For 10 crystals of space group Cm, the minimum optical phonon frequency and shear modulus were obtained from EAM calculations carried out with LAMMPS 22 Jul 2025, and the results are collected in the following table.

| crystal | min. optical phonon at Γ (cm⁻¹) | shear modulus (GPa) |
|---|---|---|
| TaW3Mo3 | 88.5 | 127.2 |
| Co2Ni3Cu2 | 119.8 | 72.4 |
| Ni3Cu5 | 110.4 | 60.0 |
| CoNiPt2 | 79.4 | 57.9 |
| Fe2NiPdPt2 | 73.2 | 53.5 |
| CoNiPd2 | 94.9 | 51.7 |
| Fe3Co3Ni4Pd2 | 74.0 | 51.2 |
| Fe3Co2Ni2 | 144.0 | 49.9 |
| Fe3CoNiPd | 123.8 | 43.1 |
| Cu3AgPt | 84.9 | 35.4 |

In these data the shear modulus shows no consistent dependence on the minimum optical phonon frequency. The 3 crystals that contain platinum have a mean minimum optical phonon frequency of 79.2 cm⁻¹, compared with 107.9 cm⁻¹ for the others. Of all the entries, Fe3Co2Ni2 shows the highest minimum optical phonon frequency (144.0 cm⁻¹) and Fe2NiPdPt2 the lowest (73.2 cm⁻¹).